## Computed minimum direct gap, ionisation energy and electron affinity of selected films with (010) faces

Values of minimum direct gap, ionisation energy and electron affinity were computed with HSE06@PBE in GPAW for 17 films with (010) faces. They are listed below. Structural relaxation had been carried out beforehand with LDA.

| crystal | crystal structure | film | minimum direct gap (eV) | ionisation energy (eV) | electron affinity (eV) |
|---|---|---|---|---|---|
| LiSbSe2(010) | Cm | 8.4 Å | 0.399 | 4.902 | 4.511 |
| GeSnTe2(010) | Cm | 8.5 Å | 0.878 | 4.581 | 3.800 |
| ZnHg2Te2S(010) | – | 13 Å, S at the surface | 0.918 | 5.405 | 4.488 |
| AlIn3As4(010) | Cm | 6.3 Å | 1.213 | 5.346 | 4.478 |
| GaIn2AsP2(010) | Imm2 | 6.1 Å | 1.476 | 5.231 | 4.290 |
| AlGa2In2As5(010) | Cm | 8.2 Å | 1.859 | 5.388 | 3.715 |
| Zn2CdHg2Te5(010) | Cm | 6.6 Å | 2.045 | 5.450 | 3.404 |
| GaAlAs2(010) | Cm | 11.9 Å | 2.197 | 5.578 | 3.608 |
| Ga3AlAs4(010) | Cm | 7.9 Å | 2.325 | 5.624 | 3.562 |
| Al2Ga3P5(010) | Cm | 7.7 Å | 2.341 | 5.997 | 3.969 |
| AlGa4As5(010) | Cm | 4.0 Å | 2.455 | 5.686 | 3.383 |
| Al2In2As3P(010) | Cm | 4.1 Å | 2.648 | 5.848 | 3.406 |
| SnSiO4(010) | Cmmm | 12.8 Å | 3.545 | 8.569 | 5.123 |
| MgZn2S3(010) | Cm | 11.5 Å | 3.901 | 6.769 | 2.868 |
| LaYO3(010) | P2_1/m | 7.5 Å | 4.535 | 5.352 | 1.084 |
| NbAlO4(010) | Cmmm | 6.5 Å | 4.930 | 8.285 | 3.356 |
| SiO2(010) | Cc | 4.3 Å | 7.413 | 9.685 | 2.273 |

- SiO2(010) has the largest minimum direct gap (7.413 eV) and LiSbSe2(010) the smallest (0.399 eV).
- Crystals with a higher ionisation energy mostly also have a larger minimum direct gap.
- The trend is broken by Ga3AlAs4(010) and LaYO3(010). With 5.624 eV, Ga3AlAs4(010) has a higher ionisation energy than LaYO3(010) with 5.352 eV, but the minimum direct gap of Ga3AlAs4(010) (2.325 eV) is smaller than that of LaYO3(010) (4.535 eV).
- AlIn3As4(010) and LaYO3(010) have nearly the same ionisation energy (5.346 eV and 5.352 eV) but clearly different minimum direct gaps (1.213 eV and 4.535 eV).